Computed maximum shift of a host atom and outward shift of the neighbours of point defects in crystals that contain silicon

This file holds maximum shift of a host atom and outward shift of the neighbours for 10 point defects in crystals that contain silicon. The values come from PBE calculations run in GPAW 26.7.0.

```
crystal   crystal structure                                                      defect  max. shift of a host atom (Å)  mean outward shift of neighbours (Å)
Si2GeSn                  Cm           Si-on-Sn antisite (site 2 of 3), cell of 36 atoms                          0.184                                -0.176
Si4Ge5Sn                 Cm                  Ge vacancy (site 5 of 5), cell of 29 atoms                          1.985                                -0.489
SiGe7                  Amm2                  Ge vacancy (site 2 of 5), cell of 31 atoms                          0.483                                -0.292
Si3Ge13                  Cm                  Si vacancy (site 3 of 3), cell of 31 atoms                          0.495                                -0.242
SiGe2                  C2/m                  Ge vacancy (site 2 of 4), cell of 23 atoms                          0.303                                -0.146
CoSi                  P2_13                                Co vacancy, cell of 31 atoms                          0.095                                -0.035
SiGeO4                   Cc           Si-on-Ge antisite (site 1 of 2), cell of 24 atoms                          0.222                                -0.135
Ca2Si3C                 R32  Ca vacancy (next to 4 C, 6 Ca and 10 Si), cell of 23 atoms                          0.192                                -0.029
Si4GeC3               P-43m                                Ge vacancy, cell of 31 atoms                          0.119                                -0.119
SiGe               wurtzite                                Ge vacancy, cell of 35 atoms                          0.249                                -0.238
```

The table shows a trend. Where the maximum shift of a host atom is larger, the outward shift of the neighbours is mostly smaller. Compare the Si-on-Ge antisite in SiGeO4 and the Si-on-Sn antisite in Si2GeSn. The Si-on-Ge antisite in SiGeO4 has the larger maximum shift of a host atom, 0.222 Å against 0.184 Å. But its outward shift of the neighbours is larger, -0.135 Å against -0.176 Å.